Listed: surface energy, band gap and electron affinity of 16 films that contain zinc, computed with PBEsol in the unnamed plane-wave code.

| crystal | crystal structure | film | surface energy (J/m²) | band gap (eV) | electron affinity (eV) |
|---|---|---|---|---|---|
| ZnHgSe2(100) | Pna2_1 | 3.6 Å | 0.2 | 1.4 | 4.1 |
| Zn2BeSe2S(11-20) | P3m1 | 3.8 Å | 0.3 | 3.1 | 3.1 |
| Zn4CdTe4Se(100) | Imm2 | 4.3 Å | 0.3 | 2.3 | 3.2 |
| MgZn2Hg2Te5(100) | I-4m2 | 6.7 Å | 0.3 | 0.9 | 4.0 |
| Mg2Zn3Te5(010) | R3m | 6.6 Å | 0.3 | 2.0 | 3.5 |
| ZnTe(110) | zinc blende | 19.3 Å | 0.3 | 1.5 | 3.6 |
| ZnCdSe2(11-20) | R3m | 6.2 Å | 0.4 | 1.7 | 4.0 |
| Mg2Zn2HgSe5(100) | I-4m2 | 8.3 Å | 0.4 | 1.4 | 4.2 |
| MgZn4S5(100) | Imm2 | 3.8 Å | 0.4 | 3.0 | 3.2 |
| ZnS(11-20) | R3m | 5.7 Å | 0.5 | 2.7 | 3.5 |
| Mg2ZnCd2S5(100) | Imm2 | 6.0 Å | 0.6 | 2.1 | 3.8 |
| TiZnO3(0001) | R-3 | 4.6 Å | 0.7 | 2.8 | 3.2 |
| Mg3ZnO4(110) | P4/mmm | 10.6 Å | 0.9 | 2.5 | 2.4 |
| Sr2ZnAsP(100) | Cmc2_1 | 6.3 Å | 1.0 | 0.3 | 3.3 |
| MgZnCdO3(010) | Cm | 8.3 Å | 1.0 | 1.3 | 4.4 |
| Mg4ZnO5(100) | C2/m | 4.3 Å | 3.0 | 0.6 | 3.8 |

Of all entries, MgZnCdO3(010) has the largest electron affinity (4.4 eV) and Mg3ZnO4(110) the smallest (2.4 eV). A larger electron affinity mostly goes with a smaller band gap here. Compare ZnCdSe2(11-20) (electron affinity 4.0 eV, band gap 1.7 eV) with Sr2ZnAsP(100) (electron affinity 3.3 eV, band gap 0.3 eV). ZnCdSe2(11-20) has the larger electron affinity, yet the larger band gap. Averaged over the 3 crystals that contain mercury, the electron affinity is 4.1 eV. Over the remaining crystals it is 3.5 eV.